A look at elastic constant C11, bulk modulus and transverse speed of sound in crystals that contain oxygen

Calculations with PBEsol, run in the unnamed code, supplied the elastic constant C11, bulk modulus and transverse speed of sound of the 11 crystals that contain oxygen collected in the table below.

| crystal | C11 (GPa) | bulk modulus (GPa) | transverse speed of sound (km/s) |
|---|---|---|---|
| Mg2TiO4 (spinel) | 252 | 159.96 | 4.8 |
| Sc2AlGaO6 (P-6m2) | 317 | 200.48 | 4.6 |
| Ca3ZnO4 (P4/mmm) | 217 | 121.29 | 4.3 |
| Sc3CuO (Pm-3m) | 208 | 112.84 | 3.9 |
| MgTi2O4 (spinel) | 241 | 184.08 | 3.7 |
| AlGaCO (P3m1) | 286 | 127.27 | 3.6 |
| KLi2AsO4 (I-42m) | 113 | 56.96 | 3.2 |
| La2MgHfO6 (R3) | 244 | 113.11 | 2.8 |
| ThSO (P4/nmm) | 251 | 147.21 | 2.8 |
| Ba3Y2O6 (I4/mmm) | 132 | 91.87 | 2.5 |
| La2TiPbO6 (R-3) | 217 | 102.88 | 2.4 |

As a rule, crystals with a higher elastic constant C11 here also have a higher bulk modulus, though the pattern is not without exceptions. The trend does not always hold. AlGaCO has a higher elastic constant C11 than MgTi2O4 (286 GPa against 241 GPa), yet its bulk modulus is lower: 127.27 GPa compared with 184.08 GPa. At one end of the range stands Sc2AlGaO6, whose bulk modulus of 200.48 GPa is the highest here. At the other end is KLi2AsO4, with 56.96 GPa. A near tie in elastic constant C11 (241 GPa for MgTi2O4, 244 GPa for La2MgHfO6) does not carry over to the bulk modulus, which is 184.08 GPa for MgTi2O4 and 113.11 GPa for La2MgHfO6.